## Table of bulk modulus and shear modulus for crystals that contain copper

For 6 crystals that contain copper, the bulk modulus and shear modulus were calculated with rev-vdW-DF2, using VASP, and are listed below.

| crystal | structure | bulk modulus (GPa) | shear modulus (GPa) |
|---|---|---|---|
| Cu3Pt | Cu3Au type | 178 | 57.29 |
| CuTe | NiAs type | 79 | 18.91 |
| CuTe | rock salt | 77 | 23.62 |
| Cu2SeS | P4mm | 37 | 13.16 |
| CuTe | Pmmn | 29 | 15.94 |
| Cu2C2SN2O | Pm | 14 | 5.09 |

Of all entries, Cu3Pt has the highest bulk modulus (178 GPa) and Cu2C2SN2O the lowest bulk modulus (14 GPa). Ordering the crystals by shear modulus shows that the bulk modulus is generally higher where the shear modulus is higher. CuTe (rock salt) and CuTe (NiAs type) depart from this tendency. The shear modulus of CuTe (rock salt) is higher (23.62 GPa against 18.91 GPa), but its bulk modulus is lower (77 GPa against 79 GPa).